# Minimum direct gaps across crystals of space group P-3m1

For 11 crystals of space group P-3m1, we calculated the minimum direct gaps. The calculations used LDA and were carried out in GPAW. The atomic positions and cells come from an earlier relaxation with PBE+D3(BJ). No calculation was needed for the mean atomic mass. The chemical formula fixes it.

```
crystal   mean atomic mass (u)  minimum direct gap (eV)
TiSn4S10                    56                     0.49
CdB2I8                     104                     0.56
Zr3HfS8                     59                     0.71
Hf2Se3S                    104                     1.12
Hf3Se2S4                    91                     1.15
WTeSe                      130                     1.34
ZrSn4S10                    59                     1.36
HfSn4S10                    65                     1.45
Hf3SnS8                     76                     1.47
W2SeS3                      90                     1.67
ZrHfO4                      56                     4.31
```

The minimum direct gap spans a range from 0.49 eV for TiSn4S10 to 4.31 eV for ZrHfO4. In this table, the minimum direct gap and the mean atomic mass show no clear relation. By minimum direct gap, WTeSe and ZrSn4S10 are close to twins, at 1.34 eV and 1.36 eV. By mean atomic mass, they are clearly apart, at 130 u and 59 u.